Calculated density, mean nearest-neighbour distance and maximum zone-centre phonon frequency without LO shift of crystals of space group P3m1

Using the chgnet package with CHGNet 0.3.0, we computed the density, mean nearest-neighbour distance and maximum zone-centre phonon frequency without LO shift of 11 crystals of space group P3m1, and the table reports the results.

| crystal | density (g/cm³) | mean nearest-neighbour distance (Å) | max. phonon at Γ, no LO shift (cm⁻¹) |
|---|---|---|---|
| SiC2 | 3.3 | 1.71 | 1000 |
| Si3C | 2.8 | 2.01 | 679 |
| ZrHfSiO6 | 7.1 | 2.03 | 652 |
| ZrHfVO6 | 7.3 | 2.11 | 639 |
| MgGeO2 | 3.6 | 2.03 | 563 |
| In2PN | 5.5 | 2.29 | 368 |
| Al2SbP | 3.5 | 2.45 | 361 |
| Si3Sn | 3.5 | 2.43 | 344 |
| AlGa2P3 | 3.4 | 2.38 | 274 |
| GaInSb2 | 5.4 | 2.74 | 143 |
| ZnCdTe2 | 5.5 | 2.73 | 127 |

The maximum zone-centre phonon frequency without LO shift ranges from 127 cm⁻¹ for ZnCdTe2 to 1000 cm⁻¹ for SiC2. A larger mean nearest-neighbour distance is mostly accompanied by a lower maximum zone-centre phonon frequency without LO shift in this set, though not in every case. Compared with AlGa2P3, Al2SbP has a larger mean nearest-neighbour distance (2.45 Å versus 2.38 Å) but a maximum zone-centre phonon frequency without LO shift that is higher (361 cm⁻¹ versus 274 cm⁻¹), contrary to the general tendency.